For 14 crystals that contain niobium, the table gives the elastic constant C44 and longitudinal speed of sound as calculated in SIESTA at the WC level.

| crystal | C44 (GPa) | longitudinal speed of sound (km/s) |
|---|---|---|
| ScNbB4 (P6/mmm) | 246 | 10.38 |
| NbSi2 (I4/mmm) | 184 | 7.99 |
| NbC (rock salt) | 172 | 8.80 |
| Ti3NbN4 (Pm-3m) | 156 | 9.60 |
| NbWSi (P-62m) | 147 | 6.07 |
| NbZn3 (Cu3Au type) | 113 | 5.60 |
| NbP (I4_1md) | 109 | 7.33 |
| NbH2 (fluorite) | 93 | 6.73 |
| BaNbO3 (cubic perovskite) | 87 | 6.94 |
| NbAs (I4_1md) | 83 | 5.99 |
| NbN (rock salt) | 78 | 7.75 |
| NbFeSb (half-Heusler) | 67 | 5.82 |
| LiNbO3 (R3c) | 60 | 6.64 |
| Li2NbF6 (P-31m) | 46 | 5.28 |

There is a tendency for the elastic constant C44 to be higher when the longitudinal speed of sound is higher. NbN and NbWSi go against this tendency. NbN has the higher longitudinal speed of sound (7.75 km/s against 6.07 km/s), yet its elastic constant C44 is lower: 78 GPa against 147 GPa. ScNbB4 has the highest elastic constant C44 in the table, 246 GPa, and Li2NbF6 has the lowest elastic constant C44, 46 GPa.